For 16 crystals that contain arsenic, the table gives band gaps. The values come from LDA calculations run in PySCF. The structures used here had earlier been relaxed with PBE. Only the mean atomic mass is not calculated. It is fixed by the formula.

| crystal | mean atomic mass (u) | band gap (eV) |
|---|---|---|
| Al4As3P (Amm2) | 45.5 | 1.42 |
| Al4As3P (P-43m) | 45.5 | 1.41 |
| Al5AsP4 (R3m) | 33.4 | 1.31 |
| Al2AsP (P-4m2) | 40.0 | 1.28 |
| BAs (zinc blende) | 42.9 | 1.24 |
| PbAs2S4 (Pnma) | 69.3 | 0.69 |
| Al4SbAs3 (P-43m) | 56.8 | 0.66 |
| Al3GaSbAs2P (Amm2) | 56.7 | 0.58 |
| AlInAs2 (R3m) | 72.9 | 0.18 |
| Nb2AsP (Imm2) | 72.9 | 0.00 |
| NbMoAs2 (P2_1/m) | 84.7 | 0.00 |
| Cu4SbAs (P4mm) | 75.1 | 0.00 |
| Ga2InAs3 (P3m1) | 79.8 | 0.00 |
| Al3In3SbAs2P3 (Pm) | 65.8 | 0.00 |
| AlGaAsN (Pmm2) | 46.4 | 0.00 |
| AlGaAsN (Pmc2_1) | 46.4 | 0.00 |

On the whole, band gap runs against mean atomic mass: where the mean atomic mass is higher, the band gap tends to be smaller. The trend does not hold for PbAs2S4 and AlGaAsN (Pmm2). Although the mean atomic mass of PbAs2S4 is higher (69.3 u versus 46.4 u), its band gap is larger (0.69 eV versus 0.00 eV). The tendency also fails for AlInAs2 and AlGaAsN (Pmc2_1). Although AlInAs2 has the higher mean atomic mass of the two (72.9 u versus 46.4 u), its band gap is larger: 0.18 eV against 0.00 eV. The mean atomic mass barely separates Al4As3P (Amm2) (45.5 u) from AlGaAsN (Pmm2) (46.4 u), whereas the band gap does: 1.42 eV against 0.00 eV. Split by whether they contain indium, the crystals differ in mean band gap: 0.06 eV for those 3, 0.66 eV for the others.